# Net spin moments per atom of crystals that contain manganese

Calculated with r2SCAN in VASP 6.6.1, the net spin moments per atom of 9 crystals that contain manganese are listed here. Relaxation of the structures was done earlier, with PBE+U. Mean atomic mass needs no calculation and is derived from the formula.

| crystal | structure | mean atomic mass (u) | net moment per atom (μB) |
|---|---|---|---|
| LaMn5Co2O12 | C2/m | 36.17 | 1.251 |
| CaMn4O9 | P4/n | 28.84 | 0.857 |
| MnCr2Cu3O6 | C2/m | 37.13 | 0.834 |
| SrCa3Mn4O12 | Pm | 30.98 | 0.600 |
| Mn2Sn2PbO8 | C2 | 52.50 | 0.307 |
| MnPtPbO4 | Pbam | 74.46 | 0.000 |
| Ca2MnO4 | I4_1/acd | 28.44 | 0.000 |
| MnSeO4F | Pnma | 30.99 | 0.000 |
| VMn2P2O9 | I4cm | 26.20 | 0.000 |

Net spin moment per atom and mean atomic mass show no clear relation in this table.